The outward shift of the neighbours, maximum shift of a host atom and defect formation energy given here for 9 tin vacancies are calculated values, obtained with PET-OMat-S+D3(BJ) in UPET.

```
crystal        crystal structure                                      defect  mean outward shift of neighbours (Å)  max. shift of a host atom (Å)  defect formation energy (eV)
HfSn3O8                     C222  Sn vacancy (site 1 of 2), cell of 35 atoms                                 0.281                          0.747                         12.16
HfSiGe2Sn4O16               Fmmm  Sn vacancy (site 2 of 2), cell of 23 atoms                                 0.020                          0.061                         11.55
Zn2GeSnO6                     R3                Sn vacancy, cell of 39 atoms                                 0.118                          0.501                          9.35
CdSnCl6                        –         Sn vacancy, sheet, cell of 31 atoms                                −0.266                          0.451                          8.76
SiGe3Sn2N8                   R3m  Sn vacancy (4-fold site), cell of 27 atoms                                 0.022                          0.054                          8.11
PtSnS4                     P-3m1                Sn vacancy, cell of 23 atoms                                −0.038                          1.052                          3.63
Sn3SeS5                     P3m1  Sn vacancy (site 1 of 3), cell of 35 atoms                                 0.021                          1.208                          3.54
Ge5Sn3                      P3m1  Sn vacancy (site 1 of 3), cell of 31 atoms                                −0.491                          0.567                          1.92
NaSnSb                    P6_3mc                Sn vacancy, cell of 23 atoms                                −0.526                          0.614                          1.32
```

Crystals with a larger outward shift of the neighbours tend to have a higher defect formation energy as well. One departure is seen for the Sn vacancy in Sn3SeS5, whose outward shift of the neighbours of 0.021 Å is larger than the −0.266 Å of the Sn vacancy in CdSnCl6, while its defect formation energy of 3.54 eV is lower than the 8.76 eV of the Sn vacancy in CdSnCl6. The mean outward shift of the neighbours is 0.140 Å among the 3 crystals that contain oxygen and −0.213 Å among the others. Among the crystals listed, the Sn vacancy in HfSn3O8 has the largest outward shift of the neighbours, at 0.281 Å, and the Sn vacancy in NaSnSb the smallest, at −0.526 Å.

The energies listed are for neutral defects, the atoms being exchanged with the pure elements.